**Work function and density of states near the Fermi level of films that contain tungsten**

Listed here are 15 films that contain tungsten with their work function and density of states near the Fermi level, all calculated at the optB86b-vdW level using VASP. Relaxation of the structures had been done with PBEsol ahead of these runs.

```
crystal         crystal structure                    film  work function (eV)  DOS within 0.2 eV of the Fermi level (states/eV per atom)
Nb2WMo2(0001)                R-3m                   9.2 Å                 4.1                                                       0.89
NbWC2(110)                 P4/mmm                   8.8 Å                 4.2                                                       0.54
V3WC2(10-10)                    –  10 Å, W at the surface                 4.3                                                       0.59
In2WMoAs2(010)               C2/m                   8.3 Å                 4.3                                                       0.64
TiWSi2Ge2(110)               F222                   8.2 Å                 4.4                                                       0.60
W3Si5Ge(010)                 Fmm2                   6.8 Å                 4.5                                                       0.70
WSiGe(110)                   I4mm                  11.5 Å                 4.5                                                       0.62
W3Si4Ge2(100)                Fmm2                   6.9 Å                 4.5                                                       0.71
TaWSi4(010)                  Cmmm                   4.0 Å                 4.6                                                       1.10
WSiC2(11-20)                 P3m1                   4.6 Å                 4.6                                                       0.43
WMoSi2Ge2(100)               C2/m                   8.0 Å                 4.6                                                       0.63
Nb2W(001)                    Fmmm                  20.6 Å                 4.7                                                       0.89
WN(11-20)                 WC type                  10.0 Å                 4.7                                                       0.45
WMo2(001)                    Fmmm                  13.3 Å                 4.7                                                       0.77
Nb2WB6(11-20)                   –   9 Å, W at the surface                 5.5                                                       0.41
```

The density of states near the Fermi level ranges from 0.41 states/eV per atom for Nb2WB6(11-20) to 1.10 states/eV per atom for TaWSi4(010). We see no obvious link between density of states near the Fermi level and work function in this set. Splitting the table, the 3 crystals that contain carbon give a mean density of states near the Fermi level of 0.52 states/eV per atom, the remainder 0.70 states/eV per atom.